## Films that contain gallium: minimum direct gap, electron affinity and ionisation energy

This table covers 9 films that contain gallium and gives minimum direct gap, electron affinity and ionisation energy for each. The values come from revPBE calculations run in SIESTA. PBEsol was used for the relaxation that preceded these calculations.

| crystal | crystal structure | film | minimum direct gap (eV) | electron affinity (eV) | ionisation energy (eV) |
|---|---|---|---|---|---|
| Al2GaIn3As3P3(010) | Cm | 6.1 Å | 0.7 | 4.533 | 5.1 |
| Ga2O3(100) | C2/m | 6.0 Å | 2.4 | 4.529 | 6.9 |
| GaP(110) | zinc blende | 7.7 Å | 1.9 | 3.936 | 5.2 |
| AlGaInAs3(010) | Cm | 8.2 Å | 1.4 | 3.726 | 4.9 |
| Ga3SbAs2(010) | Imm2 | 18.5 Å | 0.7 | 3.652 | 4.3 |
| VGaC2(11-20) | P6_3mc | 6.6 Å | 0.5 | 3.465 | 3.9 |
| Al3Ga10C2(0001) | – | 12 Å, Al at the surface | 0.4 | 3.134 | 3.3 |
| GaAlN2(11-20) | P3m1 | 9.4 Å | 2.5 | 3.127 | 5.6 |
| GaAl3N4(11-20) | P3m1 | 7.8 Å | 2.6 | 2.912 | 5.5 |

At the top for minimum direct gap stands GaAl3N4(11-20), with 2.6 eV. At the bottom stands Al3Ga10C2(0001), with 0.4 eV. Sort the rows by ionisation energy, and the minimum direct gap mostly rises along with it. Compare Ga2O3(100) with GaAl3N4(11-20). The ionisation energy is 6.9 eV for Ga2O3(100) and 5.5 eV for GaAl3N4(11-20). The minimum direct gap is 2.4 eV and 2.6 eV. So Ga2O3(100) has the higher ionisation energy and yet the smaller minimum direct gap. Of the crystals, 3 contain arsenic. Their mean minimum direct gap is 0.9 eV, against 1.7 eV for the others.